The table lists 10 strontium vacancies together with their outward shift of the neighbours and defect formation energy. All values were calculated with SevenNet-0 in SevenNet 0.13.0.

```
crystal     crystal structure                                      defect  mean outward shift of neighbours (Å)  defect formation energy (eV)
SrLa2Se2S2                 Cc                Sr vacancy, cell of 27 atoms                                  0.08                           4.4
Sr3TiNb2O9              P-3m1  Sr vacancy (site 1 of 2), cell of 29 atoms                                  0.05                           2.8
SrTiO3       cubic perovskite                Sr vacancy, cell of 39 atoms                                  0.08                           7.8
SrI2                     Pnma                Sr vacancy, cell of 23 atoms                                  0.10                           4.6
SrCa2F6                I4/mmm                Sr vacancy, cell of 35 atoms                                  0.20                          12.9
SrRh2             cubic Laves                Sr vacancy, cell of 23 atoms                                 -0.05                           2.7
Sr2NbRuO6                I4/m                Sr vacancy, cell of 29 atoms                                  0.05                           4.4
SrGa2                  P6/mmm                Sr vacancy, cell of 23 atoms                                  0.02                           2.3
SrCa3              Cu3Au type                Sr vacancy, cell of 31 atoms                                 -0.04                           0.5
SrSnO3                   Imma                Sr vacancy, cell of 29 atoms                                  0.25                           8.4
```

The largest outward shift of the neighbours in the table belongs to the Sr vacancy in SrSnO3, at 0.25 Å. The smallest belongs to the Sr vacancy in SrRh2, at -0.05 Å. Next we compare the defect formation energy with the outward shift of the neighbours. Crystals with a higher defect formation energy mostly have a larger outward shift of the neighbours as well. An example against the trend is the Sr vacancy in SrTiO3 compared with the Sr vacancy in SrI2. With 7.8 eV against 4.6 eV, the Sr vacancy in SrTiO3 has the higher defect formation energy. Its outward shift of the neighbours, however, is smaller: 0.08 Å against 0.10 Å. The defects have no net charge. Atoms removed or added are exchanged with the pure elements.